The refractive index and band gap of crystals that contain caesium

The table collects calculated refractive index and band gap for 8 crystals that contain caesium. The method was r2SCAN+D3(BJ), and the unnamed program. The crystal structures had been relaxed beforehand with another method, r2SCAN. The mean atomic mass follows from the formula of each crystal and is not among the calculated results.

```
crystal       structure  long-wavelength refractive index  band gap (eV)  mean atomic mass (u)
CsPH2O4          P2_1/m                               1.5          5.984                  28.7
Cs2AsPH4O8           Pm                               1.6          5.112                  31.5
Cs3NbO8           I-42m                               1.7          3.377                  51.6
CsSnCl3            Pnma                               1.8          3.474                  71.6
Cs4Sn4BrCl11         Pm                               1.9          3.373                  73.8
Cs4Sn4Br5Cl7         Pm                               1.9          3.232                  82.7
Cs2Sn2Br5Cl      Pmc2_1                               1.9          2.840                  93.8
CsSnBr3            Pnma                               2.0          2.840                  98.3
```

By and large, mean atomic mass and refractive index rise together in this table, with a higher mean atomic mass usually meaning a higher refractive index. No crystal in the table exceeds CsSnBr3 in refractive index, which reaches 2.0 there, and none falls below CsPH2O4, at 1.5. If we separate the 3 crystals that contain oxygen from the rest, we find a mean refractive index of 1.6 for them and of 1.9 for the others.